The table below covers 9 crystals that contain oxygen. Its columns give the band gaps. None of these values was measured. They come from PBE calculations in SIESTA 5.4.2. The geometry of each crystal was relaxed earlier, using PBEsol. The mean atomic mass is not a calculated result. It follows from the formula.

| crystal | structure | mean atomic mass (u) | band gap (eV) |
|---|---|---|---|
| HfTi2O6 | P-3m1 | 41.14 | 1.56 |
| NaZr2InO6 | P4/mmm | 41.63 | 0.00 |
| HfTiGe2O8 | Immm | 41.63 | 1.40 |
| NbO2 | I4_1/a | 41.63 | 0.20 |
| CrInO3 | Pnma | 42.96 | 0.42 |
| ZrHfNb2O8 | Pm | 48.63 | 0.00 |
| SrTi2PbO6 | Fm-3m | 48.65 | 1.93 |
| ZrHfO4 | R-3m | 55.62 | 3.44 |
| Nb3SnPb2O9 | P4/mmm | 63.72 | 0.00 |

A similar mean atomic mass does not mean a similar band gap. ZrHfNb2O8 and SrTi2PbO6 show this: 48.63 u and 48.65 u for the mean atomic mass, but 0.00 eV and 1.93 eV for the band gap. There is no clear link between the mean atomic mass and the band gap here. As a rule, band gaps calculated with PBE fall short of measured band gaps. Some of these crystals exist only on paper. Calculations of this kind cannot show which of them can be made.